Crystals that contain hafnium: computed volume per atom and minimum direct gap

The following volume per atom and minimum direct gap of 7 crystals that contain hafnium were calculated with Quantum ESPRESSO 7.5 at the PBEsol level. The mean atomic mass is not a calculated result but follows from the formula. The calculations cover crystals that may never have been made. They do not show which of them can be prepared.

| crystal | structure | volume per atom (Å³) | minimum direct gap (eV) | mean atomic mass (u) |
|---|---|---|---|---|
| Zr3HfSe8 | P-43m | 23.169 | 0.4 | 90.3 |
| Zr3HfO8 | Pmm2 | 11.040 | 4.2 | 48.3 |
| HfSnS4 | Pc | 19.900 | 0.4 | 70.9 |
| Ba2HfTiO6 | Amm2 | 13.611 | 3.1 | 59.7 |
| RbHf2GaO6 | P4/mmm | 14.321 | 1.8 | 60.8 |
| CsHfCu3Se4 | P-43m | 28.050 | 1.2 | 90.9 |
| Zr2HfGeO8 | P-4m2 | 10.807 | 1.1 | 46.8 |

The volume per atom of CsHfCu3Se4, 28.050 Å³, is the largest volume per atom listed, while that of Zr2HfGeO8, 10.807 Å³, is the smallest volume per atom. Ranking the table by volume per atom gives the same sequence as ranking it by mean atomic mass, with no exception. Averaged over the 4 crystals that contain oxygen, the volume per atom is 12.445 Å³, compared with 23.706 Å³ for the rest.